Data set: density, volume per atom, maximum zone-centre phonon frequency without LO shift and minimum optical phonon frequency of crystals that contain bromine

Included here are 8 crystals that contain bromine, each with its density, volume per atom, maximum zone-centre phonon frequency without LO shift and minimum optical phonon frequency. The calculations were carried out in UPET at the PET-OMat-S+D3(BJ) level.

```
crystal,structure,density (g/cm³),volume per atom (Å³),"max. phonon at Γ, no LO shift (cm⁻¹)",min. optical phonon at Γ (cm⁻¹)
Cs2BrCl,R-3m,3.5,45.2,113.21,46.26
Rb2SrSnIBr5,Pmmm,3.6,42.1,192.99,-53.58
BaBr2,Pnma,4.8,34.1,132.72,28.49
CsRbIn2BrCl5,Imm2,3.5,33.9,244.09,-33.03
SbSeBr,Pnma,5.5,28.3,212.74,22.92
ScAgBr4,P2/m,4.7,28.0,261.54,38.60
Ti2BrN2Cl,Pmm2,3.8,17.2,633.40,77.65
Li6HS2Br,C2,1.9,16.3,1183.58,-68.05
```

In most cases, the entries with a higher maximum zone-centre phonon frequency without LO shift are those with a smaller volume per atom. Rb2SrSnIBr5 and BaBr2 go against this tendency. The maximum zone-centre phonon frequency without LO shift of Rb2SrSnIBr5 is higher (192.99 cm⁻¹ compared with 132.72 cm⁻¹), but its volume per atom, at 42.1 Å³, is larger than the 34.1 Å³ of BaBr2. At 45.2 Å³, the volume per atom of Cs2BrCl is the largest in the table, whereas that of Li6HS2Br, at 16.3 Å³, is the smallest. Phonon frequencies are listed as real numbers, with imaginary frequencies recorded as negative values. Any negative value therefore marks a structure that is not stable in this form.